# Table of crystals of space group P-62m with elastic constant C13 and Young's modulus

This table holds elastic constant C13 and Young's modulus of 7 crystals of space group P-62m. None of it is measured. I calculated everything with SevenNet-l3i5 in SevenNet.

| crystal | C13 (GPa) | Young's modulus (GPa) |
|---|---|---|
| Mg4AsI5 | 13.8 | 19 |
| Mg4AsBr5 | 17.1 | 24 |
| Mg4AsCl5 | 18.4 | 33 |
| PdPtSi | 162.2 | 80 |
| NiPdGe | 147.4 | 89 |
| Ti4P2C | 115.2 | 200 |
| Ta4V2C3N3 | 175.3 | 323 |

The Young's modulus ranges from 19 GPa for Mg4AsI5 to 323 GPa for Ta4V2C3N3. The Young's modulus and the elastic constant C13 tend to rise together in this table.

Compare Ti4P2C and PdPtSi. The Young's modulus of Ti4P2C is higher (200 GPa against 80 GPa), but its elastic constant C13, 115.2 GPa, is lower than that of PdPtSi, 162.2 GPa. I split the table: 3 crystals contain magnesium, with a mean Young's modulus of 25 GPa. The rest have a mean of 173 GPa. Replacing one element by the next in its group lowers the Young's modulus each time: Mg4AsCl5 33 GPa, Mg4AsBr5 24 GPa, Mg4AsI5 19 GPa.